### Transverse speed of sound and mean nearest-neighbour distance of crystals of space group P1

We use SevenNet with SevenNet-l3i5+D3(BJ) to calculate the transverse speed of sound and mean nearest-neighbour distance of 15 crystals of space group P1. The table shows the results. Unlike the other columns, the mean atomic mass is not a calculated result but follows from the formula.

| crystal | mean atomic mass (u) | transverse speed of sound (km/s) | mean nearest-neighbour distance (Å) |
|---|---|---|---|
| Al3InP2O10 | 26 | 4.086 | 1.6718 |
| AlInPO5 | 32 | 3.030 | 1.6873 |
| Si2GeSnO8 | 31 | 2.269 | 1.6997 |
| ZrNb2Si3O12 | 31 | 2.101 | 1.7009 |
| AlIn3P2O10 | 37 | 2.838 | 1.7070 |
| ZrSi3Sn2O12 | 34 | 2.540 | 1.7180 |
| Mg3Ti2ZnSi2O12 | 24 | 3.804 | 1.7820 |
| Mg3ZnSi2Sn2O12 | 31 | 3.170 | 1.8411 |
| Ta6NbSbN8O8 | 64 | 2.820 | 1.9490 |
| ZrHf3O8 | 63 | 3.187 | 2.0816 |
| BaSr3Sn4O8 | 63 | 2.022 | 2.2208 |
| Ba3SrSn4O8 | 69 | 1.950 | 2.2323 |
| Al5GaIn2Sb4As4 | 76 | 1.728 | 2.5332 |
| HfTi3Se8 | 79 | 2.043 | 2.5356 |
| Hf3TiSe8 | 101 | 1.871 | 2.6049 |

Of all the crystals here, Al3InP2O10 shows the highest transverse speed of sound, at 4.086 km/s, while Al5GaIn2Sb4As4 shows the lowest transverse speed of sound, at 1.728 km/s. The transverse speed of sound and the mean atomic mass mostly move in opposite directions: a higher transverse speed of sound usually comes with a lower mean atomic mass.

Compared with Si2GeSnO8, ZrHf3O8 goes against the trend. It has a higher transverse speed of sound, 3.187 km/s instead of 2.269 km/s, and still its mean atomic mass of 63 u is higher than the 31 u of Si2GeSnO8. Likewise, AlIn3P2O10 does not follow the tendency when we compare it with ZrNb2Si3O12. Its transverse speed of sound is higher, 2.838 km/s against 2.101 km/s, but its mean atomic mass is higher, 37 u against 31 u. The mean transverse speed of sound is 2.818 km/s for the 12 crystals that contain oxygen, compared with 1.881 km/s for the rest of the table.